# Point defects in crystals that contain cerium, calculated maximum shift of a host atom, defect formation energy and outward shift of the neighbours

For 6 point defects in crystals that contain cerium, the maximum shift of a host atom, defect formation energy and outward shift of the neighbours were calculated with PET-OMat-S, using UPET 0.3.1. The values are given in the table below.

| crystal | crystal structure | defect | max. shift of a host atom (Å) | defect formation energy (eV) | mean outward shift of neighbours (Å) |
|---|---|---|---|---|---|
| CeY2H9 | P-3m1 | H vacancy (next to 1 Ce, 10 H and 3 Y), cell of 35 atoms | 0.9 | −0.01 | −0.21 |
| CeCoSi | P4/nmm | Co-on-Si antisite, cell of 24 atoms | 0.1 | 1.69 | −0.03 |
| CeAl2 | cubic Laves | Al vacancy, cell of 23 atoms | 0.0 | 1.73 | 0.00 |
| CeZnAgAs2 | P3m1 | Ag-on-As antisite (4-fold site), cell of 30 atoms | 0.1 | 2.32 | 0.05 |
| CeMn2Ge2 | I4/mmm | Ge vacancy, cell of 24 atoms | 0.1 | 2.93 | −0.10 |
| Th2CeO6 | Immm | Th vacancy, cell of 35 atoms | 0.2 | 17.69 | 0.15 |

For most entries, a larger outward shift of the neighbours is accompanied by a higher defect formation energy. The Al vacancy in CeAl2 and the Ge vacancy in CeMn2Ge2 run against this tendency. Although the Al vacancy in CeAl2 has the larger outward shift of the neighbours (0.00 Å, compared with −0.10 Å for the Ge vacancy in CeMn2Ge2), its defect formation energy of 1.73 eV is lower than the 2.93 eV of the Ge vacancy in CeMn2Ge2. The lowest defect formation energy is obtained for the H vacancy in CeY2H9, with −0.01 eV, and the highest for the Th vacancy in Th2CeO6, with 17.69 eV. For the defect energies, neutral defects were assumed, and atoms were taken as exchanged with the pure elements.